Calculated with PBE in the unnamed code: density, Fermi velocity, formation energy and density of states near the Fermi level of 8 crystals of space group R-3m.

| crystal | density (g/cm³) | mean Fermi velocity (×10⁵ m/s) | formation energy (eV/atom) | DOS within 0.2 eV of the Fermi level (states/eV per atom) |
|---|---|---|---|---|
| FeNi3 | 8.671 | 2.7 | -0.01 | 1.21 |
| ZrCu | 6.955 | 3.6 | 0.16 | 1.19 |
| Y2CN | 5.418 | 3.7 | -0.83 | 0.69 |
| AlCoAg2 | 7.995 | 3.9 | 0.22 | 0.66 |
| AlNi | 5.644 | 6.3 | -0.42 | 0.41 |
| AlAg | 6.596 | 9.6 | -0.05 | 0.36 |
| PbBi | 10.750 | 11.5 | 0.05 | 0.56 |
| GaSn | 6.481 | 13.0 | 0.07 | 0.47 |

As a rule, where the Fermi velocity is higher, the density of states near the Fermi level is lower. Against the trend, PbBi has a higher Fermi velocity than AlNi, 11.5 ×10⁵ m/s against 6.3 ×10⁵ m/s, and a density of states near the Fermi level that is higher, 0.56 states/eV per atom against 0.41 states/eV per atom. FeNi3 has the highest density of states near the Fermi level in the table, 1.21 states/eV per atom. AlAg has the lowest, 0.36 states/eV per atom. Mean density of states near the Fermi level: 0.48 states/eV per atom for the 3 crystals that contain aluminium, 0.82 states/eV per atom for the others.